The calculations used PBEsol as implemented in GPAW. They were carried out for 14 crystals of space group P-43m. The table gives the resulting elastic constant C44 and Poisson's ratio. The column of mean atomic mass was not calculated. It is derived from each formula.

```
crystal,mean atomic mass (u),C44 (GPa),Poisson's ratio
ZnCd3Se4,90,26,0.35
Si3Ge4Sn,62,58,0.23
GaAl3As4,56,52,0.27
ZnCd3Te4,114,23,0.33
Rb4SnS4,65,7,0.29
TiSi3Ge4,53,21,0.38
Zn3CdTe4,102,28,0.31
SiGe7,67,60,0.22
Tl4SnS4,118,2,0.44
ZnCd3S4,66,30,0.36
Cd3HgS4,83,26,0.37
Cd3HgTe4,131,20,0.35
Mg3Ag2Se4,67,14,0.39
B4SbAs3,49,133,0.16
```

Tl4SnS4 has the highest Poisson's ratio of the table, 0.44. B4SbAs3 has the lowest, 0.16. The elastic constant C44 and the Poisson's ratio tend to move in opposite directions. This holds for most entries. An exception appears with Cd3HgS4 and Rb4SnS4. With 26 GPa, Cd3HgS4 has the higher elastic constant C44, while Rb4SnS4 has 7 GPa. The Poisson's ratio of Cd3HgS4, 0.37, is higher than the 0.29 of Rb4SnS4. The series ZnCd3S4 0.36, ZnCd3Se4 0.35, ZnCd3Te4 0.33 differs in one element only. That element moves down its group, and the Poisson's ratio drops with each step.